For 13 crystals that contain indium, the mean nearest-neighbour distance, minimum direct gap and density were calculated with r2SCAN. The calculations were done in VASP. The table shows the results. The mean atomic mass depends only on the chemical formula. It is therefore not a calculated property.

| crystal | structure | mean nearest-neighbour distance (Å) | mean atomic mass (u) | minimum direct gap (eV) | density (g/cm³) |
|---|---|---|---|---|---|
| ZrInAu | half-Heusler | 2.80 | 134.34 | 0.762 | 9.88 |
| InBr | CsCl type | 3.44 | 97.36 | 1.325 | 5.17 |
| Al3In3Sb5As | Pmm2 | 2.68 | 92.43 | 0.769 | 4.95 |
| In4As3P | R3m | 2.61 | 89.38 | 0.258 | 5.34 |
| MgIn2Se4 | I-42m | 2.59 | 81.40 | 1.545 | 4.71 |
| Ga2In2As3P | R3m | 2.49 | 78.10 | 0.376 | 5.20 |
| AlGa2InAs4 | P-42m | 2.49 | 72.62 | 0.923 | 5.00 |
| GaIn5N6 | Amm2 | 2.10 | 60.66 | 0.482 | 7.06 |
| InAgSn2O6 | I-42m | 2.11 | 55.61 | 0.715 | 7.47 |
| ScInPN | P3m1 | 2.27 | 51.19 | 1.434 | 4.34 |
| GaInO3 | R3c | 1.98 | 46.51 | 2.454 | 6.98 |
| Sc3InN4 | Pmm2 | 2.14 | 38.21 | 1.828 | 4.59 |
| Al2GaInN4 | Cm | 1.93 | 36.82 | 2.347 | 5.15 |

The mean nearest-neighbour distance ranges from 1.93 Å for Al2GaInN4 to 3.44 Å for InBr. The columns for mean nearest-neighbour distance and mean atomic mass show a trend. The mean atomic mass mostly increases as the mean nearest-neighbour distance increases. One exception can be seen when ScInPN is compared with GaIn5N6. ScInPN has the larger mean nearest-neighbour distance, 2.27 Å against 2.10 Å. But its mean atomic mass is lower, 51.19 u against 60.66 u.